# Crystals that contain selenium: Poisson's ratio and shear modulus

Each row gives Poisson's ratio and shear modulus for one of 9 crystals that contain selenium. The values come from PET-MAD-S 1.6 calculations in UPET.

| crystal | Poisson's ratio | shear modulus (GPa) |
|---|---|---|
| Zn3Be2Se4S (I-4m2) | 0.26 | 39.67 |
| Mg3ZnSe4 (R-3m) | 0.27 | 36.98 |
| Pb5SeS4 (C2/m) | 0.29 | 26.23 |
| Pb3Se2S (P-3m1) | 0.30 | 23.85 |
| Zn7Se3S4 (R3m) | 0.30 | 32.35 |
| Pb3Se2S (Immm) | 0.30 | 23.67 |
| Zn4CdTeSe4 (R3m) | 0.30 | 24.21 |
| CdCu2SiSe4 (Aem2) | 0.35 | 19.21 |
| CdAg2SiSe4 (I-4) | 0.39 | 12.22 |

CdAg2SiSe4 has the highest Poisson's ratio in the table, at 0.39. Zn3Be2Se4S has the lowest, at 0.26. In most cases, the crystal with the higher Poisson's ratio has the lower shear modulus. The tendency does not hold for Zn7Se3S4 and Pb5SeS4. Here Zn7Se3S4 has the higher Poisson's ratio, 0.30 against 0.29, but a higher shear modulus, 32.35 GPa against 26.23 GPa.